Here are the calculated ionisation energy, electron affinity, surface energy and minimum direct gap for 11 films with (110) faces, obtained with r2SCAN in GPAW 26.7.0.

```
crystal       crystal structure    film  ionisation energy (eV)  electron affinity (eV)  surface energy (J/m²)  minimum direct gap (eV)
Li2S(110)          antifluorite   6.0 Å                     5.6                     1.9                  0.597                    3.826
CdO(110)            zinc blende   7.2 Å                     5.8                     5.0                  0.895                    0.845
SiO2(110)                C222_1  13.1 Å                     7.1                     4.4                  1.835                    2.744
CdSe(110)           zinc blende   8.6 Å                     6.0                     4.2                  0.357                    1.757
InAgSe2(110)              I-42d  10.7 Å                     5.9                     4.6                  0.344                    1.304
AlN(110)            zinc blende  12.4 Å                     5.8                     2.5                  2.523                    3.604
AgGaS2(110)               I-42d   8.2 Å                     6.2                     4.1                  0.460                    2.225
NaBr(110)             rock salt   8.4 Å                     6.3                     1.9                  0.318                    4.458
AlSb(110)           zinc blende  13.2 Å                     5.1                     4.1                  0.663                    1.576
TiO2(110)              I4_1/amd   6.7 Å                     6.8                     4.2                  1.501                    2.608
InN(110)            zinc blende   5.3 Å                     5.3                     4.5                  1.569                    0.878
```

There is a tendency for the electron affinity to be smaller in crystals whose minimum direct gap is larger. Compare SiO2(110) with AlSb(110): minimum direct gap 2.744 eV against 1.576 eV, electron affinity 4.4 eV against 4.1 eV. The minimum direct gap of SiO2(110) is larger, and still its electron affinity is larger. The minimum direct gap is largest for NaBr(110) (4.458 eV) and smallest for CdO(110) (0.845 eV).